**Table of mean nearest-neighbour distance and surface energy, films that contain indium**

Scope: 12 films that contain indium. Quantities: mean nearest-neighbour distance and surface energy. All were calculated with PET-OMAD-S+D3(BJ) in UPET 0.3.1.

| crystal | crystal structure | film | mean nearest-neighbour distance (Å) | surface energy (J/m²) |
|---|---|---|---|---|
| Ga2InN3(100) | Cmc2_1 | 5.0 Å | 1.902 | 2.15 |
| Sc2AlInN4(11-20) | P3m1 | 5.2 Å | 1.969 | 1.96 |
| InN(110) | zinc blende | 8.8 Å | 2.110 | 1.82 |
| YScInN3(11-20) | P3m1 | 6.7 Å | 2.136 | 2.58 |
| ScInN2(110) | P4/mmm | 9.0 Å | 2.207 | 1.60 |
| Al4InP5(11-20) | R3m | 5.9 Å | 2.347 | 1.23 |
| Al2InP3(11-20) | P3m1 | 7.9 Å | 2.356 | 1.13 |
| Al3In2As4P(010) | Imm2 | 8.2 Å | 2.451 | 0.97 |
| Al2GaIn2As5(11-20) | R3m | 4.1 Å | 2.466 | 0.77 |
| In5SbP4(11-20) | R3m | 6.4 Å | 2.548 | 0.87 |
| In2S3(0001) | R-3c | 8.8 Å | 2.562 | 0.34 |
| Ga4InSb5(11-20) | R3m | 6.6 Å | 2.642 | 0.74 |

Crystals with a higher surface energy mostly have a smaller mean nearest-neighbour distance. YScInN3(11-20) and Sc2AlInN4(11-20) do not fit. With 2.58 J/m² against 1.96 J/m², YScInN3(11-20) has the higher surface energy. Its mean nearest-neighbour distance, 2.136 Å, is nonetheless larger than that of Sc2AlInN4(11-20), 1.969 Å. Ga4InSb5(11-20) has the largest mean nearest-neighbour distance in the table, at 2.642 Å. Ga2InN3(100) has the smallest, at 1.902 Å.